### Table of formation energy, volume per atom and density for crystals that contain silicon

For 12 crystals that contain silicon, formation energy, volume per atom and density were calculated with SevenNet-0 in SevenNet and are given in the table. The mean atomic mass came from the formula, not from the calculations.

```
crystal,structure,mean atomic mass (u),formation energy (eV/atom),volume per atom (Å³),density (g/cm³)
HfSiO4,C222_1,45,-3.068,21.5,3.478
Si2GeO6,C222,25,-2.422,14.9,2.785
CdSi2GeO7,C2,32,-2.155,11.3,4.737
ScCo2Si2,I4/mmm,44,-0.825,13.7,5.309
HfNi2Si2,I4/mmm,70,-0.778,13.6,8.602
Co3IrSiGe,Pm,78,-0.309,12.1,10.701
Fe13Si3,Pm-3m,51,-0.259,11.2,7.486
Ni3Pt2Si3Ge2,P3m1,80,-0.223,15.3,8.623
Mg2Si,antifluorite,26,-0.108,21.5,1.977
Si7SnC8,R3m,26,-0.073,11.2,3.808
Si3Ge,Cmcm,39,-0.008,21.1,3.082
SiGe5P8,Pm,46,0.096,23.2,3.269
```

In density, the table spanned 1.977 g/cm³ (Mg2Si) to 10.701 g/cm³ (Co3IrSiGe). On the whole, a higher density went with a higher mean atomic mass in this table. Against this tendency, CdSi2GeO7 had a higher density than SiGe5P8 (4.737 g/cm³ and 3.269 g/cm³) but a lower mean atomic mass (32 u and 46 u). Compared with CdSi2GeO7, the crystal SiGe5P8 had the heavier atoms and still the lower density. This followed from density being mean atomic mass over volume per atom: the atoms of SiGe5P8 took up 23.2 Å³ each and those of CdSi2GeO7 11.3 Å³. Likewise, Si7SnC8 had a higher density than Si3Ge (3.808 g/cm³ against 3.082 g/cm³), while the mean atomic mass of Si7SnC8 (26 u) was lower than that of Si3Ge (39 u). Density is the mean atomic mass divided by the volume per atom. For Si3Ge the volume per atom was 21.1 Å³, against 11.2 Å³ for Si7SnC8, which made Si3Ge less dense despite its heavier atoms.